### Table of volume per atom and bulk modulus: crystals of three elements

This table holds calculated volume per atom and bulk modulus for 10 crystals of three elements. The method was r2SCAN+D3(BJ)-ATM, and the program was the unnamed code.

| crystal | volume per atom (Å³) | bulk modulus (GPa) |
|---|---|---|
| Hg2TeSe (P-4m2) | 32.04 | 46.7 |
| In2TeS (P3m1) | 31.17 | 24.6 |
| Ga2SbAs (P3m1) | 25.48 | 62.3 |
| SnSeS (P3m1) | 24.86 | 32.0 |
| Ge3Sn3As8 (R-3m) | 24.19 | 64.1 |
| Al3As2P (Cmc2_1) | 21.84 | 82.6 |
| Al2PN (R3m) | 14.88 | 124.5 |
| Zr2CN (P4/mmm) | 12.47 | 252.8 |
| Ge3Sn3N8 (R-3m) | 11.44 | 213.6 |
| ScAlO3 (R3c) | 9.69 | 198.0 |

- At the ends of the volume per atom range stand ScAlO3, with 9.69 Å³, and Hg2TeSe, with 32.04 Å³.
- Crystals with a larger volume per atom mostly have a lower bulk modulus.
- Zr2CN and ScAlO3 go against this tendency. The volume per atom of Zr2CN is 12.47 Å³ and that of ScAlO3 is 9.69 Å³, but the bulk modulus of Zr2CN, 252.8 GPa, is higher than that of ScAlO3, 198.0 GPa.
- Averaged over the 3 crystals that contain nitrogen, the volume per atom is 12.93 Å³, against 24.18 Å³ for the rest.